Maximum shift of a host atom and outward shift of the neighbours of point defects in crystals that contain ruthenium

The values in the following table are maximum shift of a host atom and outward shift of the neighbours for 12 point defects in crystals that contain ruthenium, all computed with SevenNet-0 in SevenNet.

```
crystal	crystal structure	defect	max. shift of a host atom (Å)	mean outward shift of neighbours (Å)
HfIrRu2O8	Pmmm	O vacancy (next to 3 Ru), cell of 23 atoms	0.26	0.2
RuO2	P4_2/mnm	O vacancy, cell of 23 atoms	0.21	0.1
Al4CuRu	R-3m	Al-on-Ru antisite, cell of 24 atoms	0.19	0.2
RuAs2	Pnnm	As vacancy, cell of 23 atoms	0.19	0.1
RuGe	CsCl type	Ge-on-Ru antisite, cell of 32 atoms	0.13	0.1
Al2NiRu	P4/mmm	Ru vacancy, −3% biaxial strain in the (001) plane, cell of 31 atoms	0.11	0.0
MnBe4Ru	P6_3mc	Be-on-Ru antisite, cell of 36 atoms	0.11	0.0
Al6Co3NiRu2	Pmmm	Al vacancy (next to 6 Al, 4 Co, 2 Ni and 2 Ru), cell of 23 atoms	0.09	0.0
RuSi	P2_13	Ru vacancy, cell of 31 atoms	0.08	0.0
ScRu	R-3m	Ru vacancy, +2% biaxial strain in the (111) plane, cell of 31 atoms	0.03	0.0
LiZn2Ru	Heusler	Ru-on-Li antisite, cell of 32 atoms	0.03	0.0
TiAlRu2	Heusler	Ru vacancy, cell of 31 atoms	0.02	0.0
```

In most pairs of crystals, the one with the larger maximum shift of a host atom also has the larger outward shift of the neighbours. Compare the O vacancy in RuO2 and the Al-on-Ru antisite in Al4CuRu: maximum shift of a host atom 0.21 Å and 0.19 Å, outward shift of the neighbours 0.1 Å and 0.2 Å. Here the crystal with the larger maximum shift of a host atom has the smaller outward shift of the neighbours, against the trend. The O vacancy in HfIrRu2O8 has the largest maximum shift of a host atom here, at 0.26 Å, and the Ru vacancy in TiAlRu2 the smallest, at 0.02 Å.